For 11 crystals that contain ruthenium, the basal-plane product of resistivity and mean free path, Young's modulus and c-axis Drude plasma energy were calculated with PBEsol using VASP 6.6.1, and the results are given below.

| crystal | structure | basal-plane product of resistivity and mean free path (×10⁻¹⁶ Ω m²) | Young's modulus (GPa) | c-axis Drude plasma energy (eV) |
|---|---|---|---|---|
| ZrAl2Ru3 | P-3m1 | 11.030 | 249.83 | 4.19 |
| NbCuPtRu | P4mm | 27.302 | 230.17 | 3.26 |
| RuMo | WC type | 5.365 | 341.92 | 6.59 |
| CuRu5 | P-6m2 | 4.964 | 389.85 | 4.76 |
| LaGaRu | P4/nmm | 28.584 | 59.81 | 2.58 |
| HfNiRuSi2 | I-4m2 | 15.859 | 248.36 | 5.78 |
| PtRu5 | P-6m2 | 4.831 | 438.09 | 5.93 |
| TiNbPtRu | P4mm | 13.963 | 215.63 | 2.26 |
| CaRu2P2 | I4/mmm | 20.287 | 220.25 | 4.84 |
| Ta3GaRu2 | P4/mmm | 9.612 | 198.94 | 2.78 |
| NiRuGe2 | P4/mmm | 10.013 | 129.52 | 4.52 |

Crystals with a higher c-axis Drude plasma energy mostly have a higher Young's modulus as well. CaRu2P2 goes against this tendency: its c-axis Drude plasma energy is higher than that of ZrAl2Ru3 (4.84 eV against 4.19 eV), yet its Young's modulus is lower (220.25 GPa against 249.83 GPa). Likewise, HfNiRuSi2 has a higher c-axis Drude plasma energy than CuRu5 (5.78 eV and 4.76 eV), while its Young's modulus is lower, with 248.36 GPa compared with 389.85 GPa. A similar c-axis Drude plasma energy does not mean a similar Young's modulus here: CuRu5 and CaRu2P2 have 4.76 eV and 4.84 eV, but 389.85 GPa and 220.25 GPa.